# Sheets that contain selenium: energy above the bulk and mean nearest-neighbour distance

For 11 sheets that contain selenium I have computed the energy above the bulk and mean nearest-neighbour distance with PET-MAD-S 1.6+D3(BJ), using UPET. The results are collected in the table below.

| crystal | form | energy above the bulk (J/m²) | mean nearest-neighbour distance (Å) |
|---|---|---|---|
| Ga6TeSe3S2 | single layer | 0.30 | 2.4295 |
| AlGa2In3Se3S3 | single layer | 0.32 | 2.4816 |
| WMoSe4 | 4 layers | 0.48 | 2.5217 |
| Mo5Te2Se8 | single layer | 0.44 | 2.5480 |
| Sn2SeS3 | 3 layers | 0.31 | 2.5935 |
| In4Se3S | single layer | 0.31 | 2.6010 |
| WMoTe2Se2 | single layer | 0.45 | 2.6099 |
| HfSe2 | 2 layers | 0.34 | 2.6642 |
| ZrHf2Se6 | single layer | 0.34 | 2.6670 |
| ZrSn3Se8 | single layer | 0.31 | 2.7082 |
| Sb4Te3Se2S | single layer | 0.33 | 2.8611 |

The energy above the bulk ranges from 0.30 J/m² for Ga6TeSe3S2 to 0.48 J/m² for WMoSe4. I can see no clear relation between mean nearest-neighbour distance and energy above the bulk in this table. If I take only the 3 crystals that contain molybdenum, the mean energy above the bulk comes to 0.46 J/m². The remaining crystals give a mean of 0.32 J/m². Similar mean nearest-neighbour distances do not imply similar energies above the bulk, as Sn2SeS3 and WMoTe2Se2 show: 2.5935 Å and 2.6099 Å in mean nearest-neighbour distance, but 0.31 J/m² and 0.45 J/m² in energy above the bulk.